Computed Poisson's ratio and elastic constant C13 for crystals that contain mercury

The values in the table below are the Poisson's ratio and elastic constant C13 of 15 crystals that contain mercury, calculated with PBE using CP2K 2026.2. I included the mean atomic mass, though it comes from the formula alone and not from the calculations.

| crystal | Poisson's ratio | mean atomic mass (u) | C13 (GPa) |
|---|---|---|---|
| ZnHgS2 (R3m) | 0.335 | 83 | 40 |
| HfCu2HgS4 (I-42m) | 0.384 | 79 | 58 |
| Hg2SeS (P3m1) | 0.360 | 128 | 31 |
| Cd2HgTe2S (P3m1) | 0.344 | 119 | 26 |
| Hg4TeSeS2 (P3m1) | 0.363 | 134 | 29 |
| CdHg2Te2Se (P3m1) | 0.345 | 141 | 24 |
| GaNi3Hg2 (P4/mmm) | 0.382 | 108 | 113 |
| CdHg2Te3 (P3m1) | 0.340 | 149 | 22 |
| CdHg2Se3 (P3m1) | 0.356 | 125 | 29 |
| CdHgTeS (P3m1) | 0.360 | 118 | 27 |
| ZnCdHgTe3 (P3m1) | 0.324 | 127 | 24 |
| HgPt (P4/mmm) | 0.395 | 198 | 131 |
| CdHgSeS (P3m1) | 0.360 | 106 | 32 |
| GaInHgTe4 (I-4) | 0.269 | 128 | 20 |
| CdHg2S3 (P3m1) | 0.361 | 102 | 35 |

HgPt comes out with the highest Poisson's ratio in the table (0.395), and GaInHgTe4 with the lowest Poisson's ratio (0.269). The elastic constant C13 and the Poisson's ratio broadly go together here, so that a higher elastic constant C13 usually comes with a higher Poisson's ratio. ZnHgS2 and CdHgTeS go against the trend. With an elastic constant C13 of 40 GPa, ZnHgS2 lies above CdHgTeS at 27 GPa, while its Poisson's ratio is lower, at 0.335 against 0.360.